## Computed formation energy and mean nearest-neighbour distance in crystals that contain titanium

Below are 13 crystals that contain titanium. Their formation energy and mean nearest-neighbour distance come from PBE calculations run in CP2K 2026.2. The column for mean atomic mass is taken from the formula alone.

\begin{tabular}{lrrr}
\hline
crystal & mean atomic mass (u) & formation energy (eV/atom) & mean nearest-neighbour distance (Å) \\
\hline
TiGeN2 (R-3m) & 37.13 & -0.51 & 2.18 \\
Zr3TiO8 (Amm2) & 37.46 & -3.25 & 2.01 \\
HfTi3O8 (Pm) & 37.51 & -3.14 & 1.87 \\
TiNbAl6 (P4/mmm) & 37.83 & -0.42 & 2.72 \\
NaLaZrTiO6 (P2/m) & 39.70 & -3.06 & 2.11 \\
TiNbCN (Pmm2) & 41.70 & -0.73 & 2.21 \\
TiInN2 (P4/mmm) & 47.68 & -0.42 & 2.23 \\
Ti3Al11W2 (P4mm) & 50.51 & -0.28 & 2.74 \\
Ba2TiSnO6 (Amm2) & 53.72 & -2.58 & 2.15 \\
La2TiMoN4 (P-6m2) & 59.71 & -0.97 & 2.27 \\
TiCo6Mo (P4/mmm) & 62.18 & -0.12 & 2.52 \\
TiTe (NiAs type) & 87.73 & -0.60 & 2.81 \\
TiW2 (Fmmm) & 138.52 & -0.01 & 2.73 \\
\hline
\end{tabular}

The mean nearest-neighbour distance ranges from 1.87 Å for HfTi3O8 up to 2.81 Å for TiTe. Sorting by formation energy roughly sorts by mean nearest-neighbour distance as well, in the same direction. TiCo6Mo and TiTe go the other way. Although the formation energy of TiCo6Mo is higher (-0.12 eV/atom versus -0.60 eV/atom), its mean nearest-neighbour distance of 2.52 Å is smaller than the 2.81 Å found for TiTe. These calculations say nothing about whether each crystal can be made, and some of them exist only on paper.